# Point defects in crystals that contain tungsten: substitution energy and maximum gap near the Fermi level

This data set contains 11 point defects in crystals that contain tungsten. For each, GPAW with PBE+D3(BJ) provides the calculated substitution energy and maximum gap near the Fermi level.

```
crystal,crystal structure,defect,substitution energy (eV),max. gap near the Fermi level (eV)
WMoSe4,P-6m2,"S-doped, cell of 24 atoms",-0.490,0.77
WMo2S6,Cm,"V-doped, cell of 27 atoms",0.011,0.71
W2Se3S,P3m1,"Br-doped, cell of 24 atoms",1.858,0.62
WTeSe,P-6m2,"Bi-doped, cell of 24 atoms",2.214,0.59
WMoSeS3,P3m1,"Re-doped, cell of 24 atoms",1.692,0.56
WSe2,P6_3/mmc,"P-doped, cell of 24 atoms",1.139,0.55
W4Te3Se5,P3m1,"Nb-doped, cell of 36 atoms",-0.963,0.45
WSeS,P-6m2,"Br-doped, cell of 24 atoms",1.169,0.40
WMoS4,Pmma,"In-doped, cell of 24 atoms",5.532,0.35
W2Mo2Se5S3,P3m1,"V-doped, cell of 36 atoms",0.046,0.28
WMoTeSe3,P3m1,"Sb-doped, cell of 24 atoms",1.053,0.21
```

In these data, the maximum gap near the Fermi level does not follow the substitution energy in any clear way. The table's largest maximum gap near the Fermi level belongs to S-doped WMoSe4 (0.77 eV), its smallest to Sb-doped WMoTeSe3 (0.21 eV).

The defects are neutral, and their energies refer to atoms exchanged with the pure elements.